# A worked example: density, formation energy and mean nearest-neighbour distance in crystals that contain gold

Each row of the table is one of 17 crystals that contain gold, and the columns give the density, formation energy and mean nearest-neighbour distance. These values were obtained by calculation with r2SCAN in VASP.

| crystal | structure | density (g/cm³) | formation energy (eV/atom) | mean nearest-neighbour distance (Å) |
|---|---|---|---|---|
| InAu2BSe4 | I-4 | 7.51 | −0.17 | 2.29 |
| CsAuO | Cmcm | 6.22 | −0.94 | 2.35 |
| GaAuIN | R3m | 7.65 | 0.18 | 2.50 |
| Au3Se2 | P-42_1m | 11.05 | 0.15 | 2.59 |
| CoAuSn2 | P-3m1 | 10.62 | −0.05 | 2.62 |
| AuSi | NiAs type | 10.43 | 0.21 | 2.63 |
| Cu6AuSn | P4/mmm | 10.68 | 0.01 | 2.66 |
| Cu5Au5Sn2 | P2 | 13.42 | −0.01 | 2.71 |
| TiAu7Pt | Imm2 | 17.40 | −0.14 | 2.76 |
| InAu | Pm | 11.93 | −0.18 | 2.80 |
| AuHg | NiAs type | 14.28 | −0.01 | 2.81 |
| AgAuSn3 | C2 | 9.21 | 0.04 | 2.83 |
| Ag3Au2Pt | C2 | 14.89 | −0.06 | 2.86 |
| MgAu3 | Cu3Au type | 14.74 | −0.40 | 2.90 |
| InAg3Au3Sn | P-6m2 | 12.73 | −0.06 | 2.92 |
| Au2Pb | cubic Laves | 15.34 | −0.07 | 3.01 |
| CaAu3 | I4/mmm | 13.22 | −0.56 | 3.01 |

For density, the table runs from 6.22 g/cm³ for CsAuO up to 17.40 g/cm³ for TiAu7Pt. A crystal with a larger mean nearest-neighbour distance will, more often than not, also have a higher density. Not every pair follows this rule. InAg3Au3Sn has a larger mean nearest-neighbour distance than TiAu7Pt (2.92 Å against 2.76 Å), yet its density is lower: 12.73 g/cm³ against 17.40 g/cm³. Compare AuHg and AgAuSn3. Their mean nearest-neighbour distance is almost identical (2.81 Å and 2.83 Å), while their density differs clearly (14.28 g/cm³ and 9.21 g/cm³).